### Results for point defects in crystals that contain zirconium: density of states near the Fermi level and change in volume per atom

Calculations with PBE, carried out in VASP 6.6.1, provided the density of states near the Fermi level and change in volume per atom of the 14 point defects in crystals that contain zirconium given in the table.

<table>
<tr><th>crystal</th><th>crystal structure</th><th>defect</th><th>DOS within 0.4 eV of the Fermi level (states/eV per atom)</th><th>change in volume (%)</th></tr>
<tr><td>Zr2Hf3C5</td><td>R-3m</td><td>20% P</td><td>0.2</td><td>7.834</td></tr>
<tr><td>Zr4HfN5</td><td>I4/m</td><td>C-doped, cell of 40 atoms</td><td>0.3</td><td>0.407</td></tr>
<tr><td>ZrTaB2</td><td>R-3m</td><td>12.5% Cl</td><td>0.3</td><td>3.420</td></tr>
<tr><td>Zr3Hf2N5</td><td>C2/m</td><td>6.67% C</td><td>0.3</td><td>0.550</td></tr>
<tr><td>ZrSi</td><td>Pnma</td><td>6.25% Nb, −0.75% biaxial strain in the (010) plane</td><td>0.3</td><td>-0.542</td></tr>
<tr><td>ZrAs</td><td>P6_3/mmc</td><td>Pb-doped, cell of 32 atoms</td><td>0.4</td><td>1.534</td></tr>
<tr><td>ZrHfTiN3</td><td>I4mm</td><td>16.7% O</td><td>0.4</td><td>0.258</td></tr>
<tr><td>ZrHf2Ti2N5</td><td>I4/mmm</td><td>4% O</td><td>0.4</td><td>0.101</td></tr>
<tr><td>ZrTiN2</td><td>R-3m</td><td>Mo-doped, cell of 28 atoms</td><td>0.4</td><td>0.207</td></tr>
<tr><td>ZrTi3Si4</td><td>Pm</td><td>16.7% V</td><td>0.5</td><td>-1.313</td></tr>
<tr><td>ZrSe</td><td>NiAs type</td><td>Pb-doped, cell of 36 atoms</td><td>0.5</td><td>2.506</td></tr>
<tr><td>ZrTiVN3</td><td>P-3m1</td><td>5.56% S</td><td>0.6</td><td>3.415</td></tr>
<tr><td>ZrS</td><td>Pmmn</td><td>12.5% Hf, +1% biaxial strain in the (100) plane</td><td>0.6</td><td>-0.569</td></tr>
<tr><td>Zr2Ni</td><td>I4/mcm</td><td>25% Ag</td><td>1.2</td><td>4.143</td></tr>
</table>

Within this set, the changes in volume per atom and densities of states near the Fermi level show no evident correlation.